### Computed effective hole mass and effective electron mass for sheets that contain tin

Using GPAW with GLLB-SC, we computed the effective hole mass and effective electron mass of 6 sheets that contain tin, and the table reports the results. All structures used here were relaxed beforehand with LDA.

```json
[
  {"crystal": "SnSe", "hole mass (mₑ)": 0.09, "electron mass (mₑ)": 0.105},
  {"crystal": "Ba2GeSnSe4", "hole mass (mₑ)": 0.26, "electron mass (mₑ)": 0.295},
  {"crystal": "Ba2GeSnTe4", "hole mass (mₑ)": 0.33, "electron mass (mₑ)": 0.314},
  {"crystal": "Ba2GeSnS4", "hole mass (mₑ)": 0.29, "electron mass (mₑ)": 0.350},
  {"crystal": "PtSnSe4", "hole mass (mₑ)": 0.46, "electron mass (mₑ)": 0.484},
  {"crystal": "PtSnS4", "hole mass (mₑ)": 0.51, "electron mass (mₑ)": 0.543}
]
```

The largest effective electron mass in the table belongs to PtSnS4 (0.543 mₑ), and the smallest to SnSe (0.105 mₑ). The effective electron mass and the effective hole mass broadly rise together: a larger effective electron mass usually goes with a larger effective hole mass. Ba2GeSnS4 runs against this trend. Its effective electron mass is larger than that of Ba2GeSnTe4 (0.350 mₑ against 0.314 mₑ), yet its effective hole mass is smaller (0.29 mₑ against 0.33 mₑ).